The table lists maximum shift of a host atom and density of states near the Fermi level for 15 point defects in crystals that contain carbon, calculated with r2SCAN+rVV10 in the unnamed code.

| crystal | crystal structure | defect | max. shift of a host atom (Å) | DOS within 0.4 eV of the Fermi level (states/eV per atom) |
|---|---|---|---|---|
| TiV3Al2C2 | P3m1 | Al-on-Ti antisite, cell of 32 atoms | 0.01 | 0.468 |
| TiTaNb2C4 | P2/m | Nb-on-Ti antisite, cell of 32 atoms | 0.03 | 0.324 |
| WMoC | P2_12_12 | C vacancy (next to 4 Mo and 2 W), cell of 23 atoms | 0.06 | 0.502 |
| Hf5NbC6 | P-3m1 | C vacancy (site 1 of 3), cell of 47 atoms | 0.08 | 0.214 |
| TiCrC2 | R-3m | Cr vacancy, cell of 27 atoms | 0.08 | 0.472 |
| Hf2TaNbC4 | C2/m | Hf vacancy (site 3 of 3), cell of 31 atoms | 0.08 | 0.209 |
| Nb2AsC | P6_3/mmc | Nb vacancy, cell of 31 atoms | 0.09 | 0.277 |
| Hf3NbC4 | R-3m | Hf vacancy (site 2 of 2), cell of 31 atoms | 0.09 | 0.270 |
| ZrHf3C4 | Pmmm | Hf vacancy (site 1 of 2), cell of 31 atoms | 0.12 | 0.240 |
| Zr4HfC2N3 | R3m | Zr vacancy (site 1 of 4), cell of 29 atoms | 0.13 | 0.207 |
| GeSn5C4 | R3m | C vacancy (site 4 of 4), cell of 29 atoms | 0.21 | 0.213 |
| Nb2Si3C5 | Imm2 | Si vacancy (site 2 of 2), cell of 29 atoms | 0.31 | 0.300 |
| Si6GeC5 | Pmm2 | C vacancy (site 1 of 3), cell of 47 atoms | 0.37 | 0.081 |
| Si4C | C2/m | Si vacancy (site 2 of 4), cell of 29 atoms | 0.66 | 0.098 |
| Si2GeSnC2 | P3m1 | Ge vacancy (site 2 of 2), cell of 47 atoms | 1.85 | 0.077 |

The density of states near the Fermi level ranges from 0.077 states/eV per atom for the Ge vacancy in Si2GeSnC2 to 0.502 states/eV per atom for the C vacancy in WMoC. Density of states near the Fermi level and maximum shift of a host atom tend to move in opposite directions here. Crystals with a higher density of states near the Fermi level mostly show a smaller maximum shift of a host atom. The Si vacancy in Nb2Si3C5 and the Hf vacancy in Hf2TaNbC4 do not follow this tendency. The Si vacancy in Nb2Si3C5 has the higher density of states near the Fermi level (0.300 states/eV per atom against 0.209 states/eV per atom), but its maximum shift of a host atom is larger (0.31 Å against 0.08 Å). Separating the 3 crystals that contain titanium from the others gives mean densities of states near the Fermi level of 0.421 states/eV per atom and 0.224 states/eV per atom, respectively.